**Calculated maximum atomic spin moment and density of states near the Fermi level of films that contain cobalt**

Each of the 8 films that contain cobalt below was calculated with r2SCAN in VASP 6.6.1, and the table gives the resulting maximum atomic spin moment and density of states near the Fermi level. All structures used here come from an earlier relaxation with LDA.

```json
[
  {"crystal": "Co4Cu(001)", "crystal structure": "Immm", "film": "6.1 Å", "max. spin moment of an atom (μB)": 1.93, "DOS within 0.2 eV of the Fermi level (states/eV per atom)": 0.8},
  {"crystal": "CoPd(10-10)", "crystal structure": "P-3m1", "film": "9.1 Å", "max. spin moment of an atom (μB)": 2.12, "DOS within 0.2 eV of the Fermi level (states/eV per atom)": 0.7},
  {"crystal": "CoRh(100)", "crystal structure": "Pmmn", "film": "6.5 Å", "max. spin moment of an atom (μB)": 2.18, "DOS within 0.2 eV of the Fermi level (states/eV per atom)": 0.8},
  {"crystal": "FeCoNi(100)", "crystal structure": "C2/m", "film": "11.9 Å", "max. spin moment of an atom (μB)": 2.68, "DOS within 0.2 eV of the Fermi level (states/eV per atom)": 0.8},
  {"crystal": "Fe2CoNi2Pt(100)", "crystal structure": "–", "film": "12 Å, Pt at the surface", "max. spin moment of an atom (μB)": 2.79, "DOS within 0.2 eV of the Fermi level (states/eV per atom)": 0.7},
  {"crystal": "Fe2CoNi(110)", "crystal structure": "P4/mmm", "film": "6.0 Å", "max. spin moment of an atom (μB)": 3.08, "DOS within 0.2 eV of the Fermi level (states/eV per atom)": 0.6},
  {"crystal": "FeCoNiPt(110)", "crystal structure": "P4mm", "film": "5.5 Å", "max. spin moment of an atom (μB)": 3.23, "DOS within 0.2 eV of the Fermi level (states/eV per atom)": 0.7},
  {"crystal": "MnCoSi(010)", "crystal structure": "Pnma", "film": "3.5 Å", "max. spin moment of an atom (μB)": 3.41, "DOS within 0.2 eV of the Fermi level (states/eV per atom)": 0.6}
]
```

Sorting by maximum atomic spin moment roughly sorts by density of states near the Fermi level as well, but in the opposite direction. This does not hold for FeCoNi(100) against CoPd(10-10). With 2.68 μB its maximum atomic spin moment is larger than the 2.12 μB of CoPd(10-10), but its density of states near the Fermi level is higher: 0.8 states/eV per atom compared with 0.7 states/eV per atom. The 4 crystals that contain iron have a mean maximum atomic spin moment of 2.95 μB, the others one of 2.41 μB.